Change in volume per atom and maximum gap near the Fermi level computed for point defects in crystals that contain arsenic

We calculate the change in volume per atom and maximum gap near the Fermi level of 7 point defects in crystals that contain arsenic with r2SCAN in GPAW, and the following table reports the results.

| crystal | crystal structure | defect | change in volume (%) | max. gap near the Fermi level (eV) |
|---|---|---|---|---|
| ZnSnAs2 | I-42d | 6.25% S | 0.3 | 0.25 |
| Al2AsP | R3m | 25% Sn | 3.5 | 0.32 |
| SrCd2As2 | P-3m1 | Ca-doped, cell of 30 atoms | −1.0 | 0.67 |
| AlAs | wurtzite | Ge-doped, cell of 36 atoms | 0.5 | 0.89 |
| B3AsP2 | Pmm2 | Be-doped, cell of 24 atoms | 2.0 | 1.13 |
| B5As2P3 | Imm2 | Ge-doped, cell of 30 atoms | 1.0 | 1.22 |
| AlGa4As5 | I-4 | Be-doped, cell of 40 atoms | −1.4 | 1.39 |

- Among these crystals, Al2AsP with 25% Sn has the largest change in volume per atom, 3.5 %, and Be-doped AlGa4As5 the smallest, −1.4 %.
- We find no clear connection between the change in volume per atom and the maximum gap near the Fermi level of these crystals.
- For the 3 crystals that contain phosphorus, the change in volume per atom averages 2.2 %. The remaining crystals average −0.4 %.